# Computed surface energy and band gap of films with (110) faces

For 9 films with (110) faces, the surface energy and band gap were computed at the PBEsol level with ABINIT 10.8.3. The values are given in the table.

```
crystal,crystal structure,film,surface energy (J/m²),band gap (eV)
CsI(110),rock salt,13.5 Å,0.153,3.470
RbBr(110),CsCl type,11.5 Å,0.172,3.612
RbH(110),rock salt,16.8 Å,0.274,2.303
BaTiS4(110),C2/c,12.7 Å,0.276,1.283
ZnTe(110),zinc blende,8.6 Å,0.334,1.841
CdSe(110),zinc blende,12.9 Å,0.338,1.103
ZnNi(110),P4/mmm,5.7 Å,1.910,0.000
BP(110),zinc blende,14.4 Å,2.198,0.259
W(110),bcc,11.2 Å,3.604,0.000
```

The surface energy ranged from 0.153 J/m² for CsI(110) to 3.604 J/m² for W(110). The surface energy tended to fall as the band gap rose. The comparison of RbBr(110) with CsI(110) ran counter to this: a band gap of 3.612 eV against 3.470 eV came with a surface energy of 0.172 J/m² against 0.153 J/m², so the surface energy of RbBr(110) was higher.